Work function and surface energy of films that contain nickel

The table below lists the work function and surface energy of 17 films that contain nickel, all calculated with PBE in GPAW 26.7.0.

| crystal | crystal structure | film | work function (eV) | surface energy (J/m²) |
|---|---|---|---|---|
| CoNiAs2(001) | Pnnm | 5.4 Å | 4.87 | 1.165 |
| VNi2(110) | Immm | 10.3 Å | 4.85 | 2.236 |
| Co2NiSi6(11-20) | P-3m1 | 5.7 Å | 4.82 | 1.608 |
| CoNiSi2As2(11-20) | R3m | 4.1 Å | 4.75 | 0.744 |
| NiPdGe2(110) | Pmm2 | 4.8 Å | 4.65 | 0.637 |
| Ni3Pd2(001) | Immm | 13.5 Å | 4.64 | 1.531 |
| SrNi2As2(100) | I4/mmm | 4.2 Å | 4.57 | 0.693 |
| NiCu2Sn(001) | Cmcm | 8.7 Å | 4.56 | 0.985 |
| Ni2SiGe(001) | P2_1 | 4.7 Å | 4.53 | 0.627 |
| TaAlNiRu(110) | P4mm | 6.4 Å | 4.48 | 1.873 |
| Al2NiAg(010) | C2/m | 7.1 Å | 4.42 | 1.263 |
| NiO(001) | rock salt | 8.4 Å | 4.37 | 0.627 |
| Ni3Sn4(001) | C2/m | 10.2 Å | 4.28 | 0.857 |
| Al3Ni(111) | Cu3Au type | 13.3 Å | 4.01 | 0.606 |
| Cs2Ni3Se4(110) | Fmmm | 8.1 Å | 3.65 | 0.589 |
| Zr2Ni(101) | I4/mcm | 10.2 Å | 3.53 | 1.751 |
| Sc2Ni2Sn(100) | P4/mbm | 3.6 Å | 3.29 | 1.418 |

The surface energies and work functions listed here do not follow each other in any evident way. The highest surface energy in the table belongs to VNi2(110) (2.236 J/m²), and the lowest to Cs2Ni3Se4(110) (0.589 J/m²).